### Data on densities of states near the Fermi level for crystals that contain titanium

Calculations with LAK in VASP gave the densities of states near the Fermi level shown here for 13 crystals that contain titanium. Structures: relaxed with r2SCAN prior to the calculations reported here. Unlike the other quantities, the mean atomic mass requires no calculation beyond the formula.

\begin{tabular}{lrr}
\hline
crystal & DOS within 0.2 eV of the Fermi level (states/eV per atom) & mean atomic mass (u) \\
\hline
TiTaNbN3 (I4mm) & 0.43 & 60.6 \\
TiWO5 (Amm2) & 0.08 & 44.5 \\
TiWSi2Ge2 (P4mm) & 0.31 & 72.2 \\
ZrTi2Ta2N5 (R3m) & 0.41 & 61.9 \\
HfTi2TaSi4 (Pmmm) & 0.51 & 70.9 \\
HfTi3Si4 (Pmmm) & 0.48 & 54.3 \\
TiNi2PtSi4 (Pm) & 0.50 & 59.1 \\
Ti3Ir (Pm-3n) & 1.16 & 84.0 \\
Ti2TaNbN4 (R3m) & 0.42 & 53.2 \\
Zr3TiN4 (Pm-3m) & 0.39 & 47.2 \\
TiAlCo (half-Heusler) & 0.96 & 44.6 \\
Hf2TiCN2 (I4/mmm) & 0.26 & 74.1 \\
ZrTiN2 (C2/m) & 0.40 & 41.8 \\
\hline
\end{tabular}

Of all entries, Ti3Ir has the highest density of states near the Fermi level, 1.16 states/eV per atom, and TiWO5 the lowest density of states near the Fermi level, 0.08 states/eV per atom. No clear relation between mean atomic mass and density of states near the Fermi level is seen in this table.